## Table of electron affinity, ionisation energy and minimum direct gap for films that contain arsenic

For 18 films that contain arsenic I ran PBE+D3(BJ) calculations in CP2K 2026.2 to get the electron affinity, ionisation energy and minimum direct gap. The values are in the table. Geometries: relaxed earlier with PBEsol, then kept fixed for these calculations.

```
crystal,crystal structure,film,electron affinity (eV),ionisation energy (eV),minimum direct gap (eV)
Mg2As2O7(110),C2/m,10.2 Å,4.5,7.663,3.24
Al3AsP2(100),Imm2,3.9 Å,3.9,6.115,2.36
Cd2AsCl(11-20),R3m,4.4 Å,3.5,5.471,2.29
AlGa4AsP4(100),Imm2,7.8 Å,4.2,5.399,1.67
BAs(110),zinc blende,16.9 Å,4.7,5.009,1.56
Mg2AsI(11-20),R3m,8.8 Å,3.8,5.239,1.53
Ga3In2As4P(100),I-4m2,4.1 Å,3.8,5.101,1.27
AlGa2As3(010),Imm2,18.1 Å,4.2,5.028,1.18
In5As2P3(100),I-4m2,8.4 Å,4.0,5.125,1.11
LaZnAgAs2(11-20),P3m1,4.3 Å,2.9,3.851,1.07
GaIn2As3(11-20),P3m1,8.4 Å,3.8,4.798,1.00
Al2Ga2SbAs3(11-20),R3m,10.2 Å,4.4,4.891,0.96
In2SbAs(11-20),R3m,8.9 Å,3.8,4.630,0.82
Ga2InAs3(100),Imm2,6.1 Å,4.6,4.901,0.80
Ga2InAs2P(11-20),P3m1,6.1 Å,4.7,5.091,0.68
Ga3AsP2(010),Cm,5.8 Å,4.9,5.325,0.65
Ga3Sb2As(100),I-4m2,8.4 Å,4.1,4.498,0.44
Ga4InSbAs4(11-20),R3m,6.2 Å,4.5,4.744,0.42
```

Mg2As2O7(110) has the largest minimum direct gap in the table (3.24 eV), and Ga4InSbAs4(11-20) has the smallest minimum direct gap (0.42 eV). On the whole the minimum direct gap goes up with the ionisation energy, with some exceptions. Compare Ga3AsP2(010) and BAs(110). The ionisation energy of Ga3AsP2(010) is higher (5.325 eV against 5.009 eV), and still its minimum direct gap is smaller (0.65 eV against 1.56 eV). There is one more case of this kind. Although the ionisation energy of Ga2InAs2P(11-20) (5.091 eV) is higher than that of LaZnAgAs2(11-20) (3.851 eV), the minimum direct gap of Ga2InAs2P(11-20) is smaller, 0.68 eV compared with 1.07 eV for LaZnAgAs2(11-20). The 10 crystals that contain gallium have a mean minimum direct gap of 0.91 eV, the others one of 1.75 eV.